The table lists the density and band gap of 9 crystals of space group Pc, calculated with r2SCAN in the unnamed plane-wave code. Unlike the other columns, the mean atomic mass is derived from the formula rather than calculated.

| crystal | mean atomic mass (u) | density (g/cm³) | band gap (eV) |
|---|---|---|---|
| AlGaGeO5 | 31.17 | 4.39 | 3.82 |
| ZrHfS4 | 66.33 | 5.51 | 1.35 |
| TaBiP4O10 | 42.11 | 4.74 | 1.66 |
| AlGaSiO5 | 25.60 | 3.81 | 4.75 |
| ZrSnO4 | 45.66 | 6.41 | 3.75 |
| Ga2CuAgTe3Se | 96.58 | 5.79 | 0.00 |
| TaAsP4O10 | 33.73 | 3.90 | 2.19 |
| La2ZnCu2Sn | 98.17 | 7.05 | 0.00 |
| YIn3O6 | 52.94 | 6.90 | 2.45 |

Where the mean atomic mass is higher, the density is usually higher too. The trend does not hold for ZrHfS4 and ZrSnO4. Although the mean atomic mass of ZrHfS4 is higher (66.33 u compared with 45.66 u), its density is lower, at 5.51 g/cm³ against 6.41 g/cm³.

The volume per atom of ZrHfS4, 20.0 Å³, exceeds that of ZrSnO4, 11.8 Å³. This accounts for the lower density of ZrHfS4, even though its atoms are heavier. The comparison of Ga2CuAgTe3Se with YIn3O6 gives another counterexample. Of the two, Ga2CuAgTe3Se has the higher mean atomic mass, 96.58 u against 52.94 u. Its density, however, is lower than that of YIn3O6, 5.79 g/cm³ against 6.90 g/cm³. The lower density of Ga2CuAgTe3Se follows from its larger volume per atom: 27.7 Å³ for Ga2CuAgTe3Se and 12.7 Å³ for YIn3O6. This outweighs its heavier atoms. The mean density is 5.03 g/cm³ among the 6 crystals that contain oxygen and 6.12 g/cm³ among the rest. The density is highest for La2ZnCu2Sn (7.05 g/cm³) and lowest for AlGaSiO5 (3.81 g/cm³).

Calculations of this kind do not show whether all of these crystals can be made, and some exist only on paper.